The values below are calculated with r2SCAN in the unnamed code and cover the band gap, maximum zone-centre phonon frequency without LO shift and minimum optical phonon frequency of 9 crystals that contain lead.

```
crystal	band gap (eV)	max. phonon at Γ, no LO shift (cm⁻¹)	min. optical phonon at Γ (cm⁻¹)
ScPb2BiO6 (Fm-3m)	2.551	763.8	-176.87
ZrGePb2O6 (Amm2)	3.090	751.7	47.98
LiPbP (P4_2/mmc)	0.000	589.2	-126.55
CaPbO3 (R-3)	1.982	552.6	102.64
PbZrO3 (cubic perovskite)	2.851	546.3	-134.71
Si4Ge5Pb (I-4m2)	0.204	398.2	39.07
Si3Ge6SnPb2 (P31m)	0.000	347.1	45.51
La5Pb3 (P6_3/mcm)	0.000	122.3	11.79
SnPb3O (Pm-3m)	0.000	69.2	-60.62
```

Averaged over the 5 crystals that contain oxygen, the band gap is 2.095 eV, compared with 0.051 eV for the rest. The data show a broad trend in which the band gap is larger where the maximum zone-centre phonon frequency without LO shift is higher. LiPbP departs from this trend: its maximum zone-centre phonon frequency without LO shift is higher than that of Si4Ge5Pb (589.2 cm⁻¹ against 398.2 cm⁻¹), yet its band gap is smaller (0.000 eV against 0.204 eV). A negative frequency in this table stands for an imaginary mode and indicates that the crystal is not stable in the structure considered.